Using GPAW with LDA, the minimum direct gaps were calculated for 13 crystals that contain barium, and the table below presents them side by side. It should be kept in mind that the geometries come from a prior relaxation with r2SCAN. Unlike the other columns, the mean atomic mass is not computed from the calculations. It is fixed by the formula alone.

```
crystal	structure	minimum direct gap (eV)	mean atomic mass (u)
BaPbO3	Imma	0.237	78.51
Ba2TlPCl2	P-6m2	0.515	96.82
Ba3Ti2PbO9	Cmmm	1.789	57.26
Ba2CdO3	Pnma	1.921	72.51
BaSr2Ti3O9	P-3m1	1.990	40.01
BaGe2O5	P-1	2.219	45.32
Ba3SrNb2O9	P6_3/mmc	3.407	55.29
BaSrZrHfO6	P2/m	3.456	59.07
BaSrZrHfO6	P4/mmm	3.503	59.07
BaCaHf2O6	Pmm2	3.736	63.04
BaSrHf2O6	Imm2	3.766	67.79
BaSr2Hf3O9	P4/mmm	3.802	66.14
BaHf2PbO6	Amm2	3.858	79.75
```

Of all the crystals in the table, BaHf2PbO6 has the largest minimum direct gap, at 3.858 eV, whereas BaPbO3 has the smallest minimum direct gap, at 0.237 eV. For this set of crystals, the minimum direct gap and the mean atomic mass vary largely independently of one another.